Crystals of space group P-6m2 compared by densities of states near the Fermi level

The table lists the densities of states near the Fermi level of 13 crystals of space group P-6m2, calculated with rSCAN in GPAW 26.7.0. All calculations used structures previously relaxed with PBE+D3(BJ). The mean atomic mass is obtained from the formula alone and is not an outcome of the calculations.

```
crystal     mean atomic mass (u)  DOS within 0.2 eV of the Fermi level (states/eV per atom)
WMoP2I2                     99.3                                                      0.559
NbSbAs2Cl2                  72.6                                                      0.516
PtTeS                      118.2                                                      0.531
VSbSe4                      81.4                                                      0.312
TaWS4                       82.2                                                      0.376
ReTeS                      115.3                                                      0.842
ScVTe2Se2                   84.8                                                      0.406
VWSe4                       91.8                                                      0.098
NbWSe2S2                    83.1                                                      0.436
TaReSe4                    113.8                                                      0.714
NbSbAs2I2                  103.1                                                      0.600
WPI                        113.9                                                      0.546
ReSeS                       99.1                                                      0.808
```

No crystal in the table exceeds the density of states near the Fermi level of ReTeS, which is 0.842 states/eV per atom, and none falls below that of VWSe4, which is 0.098 states/eV per atom. Sorted by mean atomic mass, the crystals fall roughly into the same order by density of states near the Fermi level. A higher mean atomic mass usually comes with a higher density of states near the Fermi level. PtTeS and ReSeS run against this tendency. Although the mean atomic mass of PtTeS is higher, 118.2 u as against 99.1 u, its density of states near the Fermi level (0.531 states/eV per atom) is lower than that of ReSeS (0.808 states/eV per atom). Of the crystals in the table, 3 contain rhenium. Their mean density of states near the Fermi level is 0.788 states/eV per atom, against 0.438 states/eV per atom for the remaining crystals.